# Table of band gaps for crystals of three elements

For 14 crystals of three elements I calculated the band gaps with PBE, using PySCF. The results are in the table below. The crystal structures were relaxed with PBEsol before these calculations. The mean atomic mass needs no calculation and follows directly from each formula. I expect the PBE band gaps to be on the small side, since PBE usually gives smaller gaps than measurement.

| crystal | mean atomic mass (u) | band gap (eV) |
|---|---|---|
| BaPbS2 (R-3m) | 102 | 1.753 |
| CdPbO2 (P4/mmm) | 88 | 0.000 |
| Zn3WN4 (Pmn2_1) | 55 | 2.601 |
| ScTaFe2 (Heusler) | 84 | 0.000 |
| AlGa2As3 (P3m1) | 65 | 0.712 |
| Si10GeSn (Pm) | 39 | 0.161 |
| Al2CoCu (Heusler) | 44 | 0.000 |
| ZnCdF4 (Cmmm) | 42 | 2.995 |
| ZrSnTe3 (R3m) | 119 | 0.000 |
| Pb2SeS (Pmn2_1) | 131 | 0.267 |
| Ba2CdAs2 (Cmc2_1) | 107 | 0.512 |
| Sc2GeTe4 (Cmme) | 96 | 0.000 |
| SnPbTe2 (R-3m) | 145 | 0.180 |
| Si3GeSn2 (I-4m2) | 66 | 0.320 |

I looked for a link between band gap and mean atomic mass here and did not find a clear one.